Niobium-doped crystals: calculated substitution energy, change in volume per atom and distance to the site's neighbours

For each of 13 niobium-doped crystals, the substitution energy, change in volume per atom and distance to the site's neighbours were calculated using PET-MAD-S 1.6 as implemented in UPET, and the results are collected in the following table.

| crystal | crystal structure | defect | substitution energy (eV) | change in volume (%) | mean distance to neighbours (Å) |
|---|---|---|---|---|---|
| LaSbTe | Cmme | Nb-doped, +0.8% biaxial strain in the (110) plane, cell of 24 atoms | 3.377 | -0.6 | 3.230 |
| ScIr2 | cubic Laves | Nb-doped, cell of 24 atoms | 1.597 | -0.4 | 3.060 |
| Hf2TiN3 | I4/mmm | Nb-doped, cell of 30 atoms | 1.306 | -0.4 | 2.258 |
| ZrHf2C2 | R-3m | Nb-doped, cell of 35 atoms | 0.482 | -1.0 | 2.335 |
| TaMoN | P4/nmm | Nb-doped, cell of 24 atoms | -0.109 | 0.1 | 2.239 |
| TaMo | CsCl type | Nb-doped, cell of 32 atoms | 0.231 | 0.0 | 2.795 |
| Zr4CN3 | R-3m | Nb-doped, cell of 32 atoms | 1.234 | -0.8 | 2.302 |
| HfTiSi4 | F222 | Nb-doped, cell of 36 atoms | -0.197 | 0.1 | 2.758 |
| ZrHf3Mo2N6 | R3 | Nb-doped, cell of 48 atoms | 0.546 | -0.6 | 2.295 |
| MoSiGe | I4mm | Nb-doped, cell of 27 atoms | -0.080 | 0.9 | 2.679 |
| Zr3TaC4 | Pm-3m | Nb-doped, cell of 32 atoms | 0.660 | -1.1 | 2.273 |
| Hf3P2 | Pnma | Nb-doped, cell of 40 atoms | 0.475 | -0.5 | 2.656 |
| Hf3TiAl2C2 | P3m1 | Nb-doped, cell of 32 atoms | 0.197 | 0.1 | 2.202 |

Across the table, the change in volume per atom is largest for Nb-doped MoSiGe (0.9 %) and smallest for Nb-doped Zr3TaC4 (-1.1 %). In most cases, a crystal whose substitution energy is higher has a change in volume per atom that is smaller. The trend does not hold for Nb-doped ScIr2 and Nb-doped ZrHf2C2. The substitution energy is higher for Nb-doped ScIr2 (1.597 eV) than for Nb-doped ZrHf2C2 (0.482 eV), but the change in volume per atom of Nb-doped ScIr2, -0.4 %, is larger than the -1.0 % of Nb-doped ZrHf2C2.

The defect energies correspond to neutral defects, referenced to the pure elements for any atoms added or removed.